# Shear modulus, formation energy and effective electron mass of crystals of space group Pmmm

The table lists 6 crystals of space group Pmmm with their shear modulus, formation energy and effective electron mass. All values were calculated with PBEsol in the unnamed code.

```
crystal      shear modulus (GPa)  formation energy (eV/atom)  electron mass (mₑ)
Cs2Pb2I3Br3                  7.9                       -1.28                 0.2
Ti2GeSnO8                  107.3                       -2.39                 0.5
BaSrZrTiO6                  95.6                       -3.28                 0.6
NaAgCl2                     11.2                       -1.13                 0.3
Ca3GeSe4                    34.3                       -1.56                 0.2
BaSrHfTiO6                 105.3                       -3.31                 0.6
```

The highest shear modulus belongs to Ti2GeSnO8, with 107.3 GPa. The lowest shear modulus belongs to Cs2Pb2I3Br3, with 7.9 GPa. Crystals with a higher formation energy tend to have a lower shear modulus. The rule is not strict. Ti2GeSnO8 is an exception. Its formation energy is higher than that of BaSrZrTiO6 (-2.39 eV/atom against -3.28 eV/atom). Yet its shear modulus is higher: 107.3 GPa against 95.6 GPa.

A calculation cannot show that a crystal can be made. Some of those listed exist only on paper.